## Calculated change in volume per atom and distance to the site's neighbours of point defects in crystals that contain silicon

The change in volume per atom and distance to the site's neighbours of 10 point defects in crystals that contain silicon were obtained from SevenNet-0 calculations run in SevenNet, and the results are tabulated here.

```
crystal      crystal structure                                             defect  change in volume (%)  mean distance to neighbours (Å)
ZnSiAs2                    R3m                                           7.69% Ga                 0.227                           2.4672
Ti3MoSi3Ge                Pmm2  8.33% Ga, −2.4% biaxial strain in the (001) plane                -1.054                           2.7783
CoNiPt2Si4                  Pm                         Pd-doped, cell of 32 atoms                 1.248                           2.6388
WSiGe                     I4mm                         Al-doped, cell of 27 atoms                 0.479                           2.6935
SiGe                      C2/m     25% N, −1% biaxial strain in the (11-20) plane                -6.953                           2.2527
Si3Ge3N8                    Cc                         Ga-doped, cell of 28 atoms                 1.116                           1.8918
Si3C                      P3m1                          B-doped, cell of 36 atoms                -1.919                           1.6540
Si7Sn                    I-42m                         Co-doped, cell of 32 atoms                -1.146                           2.1923
La2InRu6Si3               Pmm2                         Sr-doped, cell of 24 atoms                -1.024                           3.4935
NiRuSi2                 Pmn2_1                                           12.5% Al                 0.812                           2.5362
```

Sorting the crystals by change in volume per atom did not bring the distances to the site's neighbours into any clear order. Of the crystals in the table, Sr-doped La2InRu6Si3 had the largest distance to the site's neighbours, at 3.4935 Å, and B-doped Si3C the smallest, at 1.6540 Å.